Table of minimum direct gaps for crystals of space group R3m that contain oxygen

This table lists the minimum direct gaps of 8 crystals of space group R3m that contain oxygen, which I calculated with PBE+U in Quantum ESPRESSO. The geometries were relaxed with PBEsol in a separate step before I ran these calculations. The mean atomic mass follows from the chemical formula alone, so it is not a computed result.

| crystal | mean atomic mass (u) | minimum direct gap (eV) |
|---|---|---|
| CuSbSeO | 70.07 | 1.32 |
| InGaZnO4 | 44.85 | 1.66 |
| NaSbSeO | 59.93 | 1.80 |
| ScZn3InO6 | 41.08 | 1.81 |
| Zn3AlInO6 | 39.45 | 1.84 |
| LiCoSeO | 40.21 | 1.86 |
| LiSbSeO | 55.92 | 1.93 |
| ScZnAlO4 | 28.76 | 3.65 |

On the whole, a larger minimum direct gap goes with a lower mean atomic mass in this table. This does not hold for LiSbSeO and ScZn3InO6: LiSbSeO has the larger minimum direct gap of the two, 1.93 eV against 1.81 eV, and still the higher mean atomic mass, 55.92 u against 41.08 u.

With minimum direct gap values of 1.80 eV and 1.81 eV, NaSbSeO and ScZn3InO6 are almost alike in this respect. Their mean atomic mass values, 59.93 u and 41.08 u, are not. I find the largest minimum direct gap for ScZnAlO4 (3.65 eV) and the smallest minimum direct gap for CuSbSeO (1.32 eV).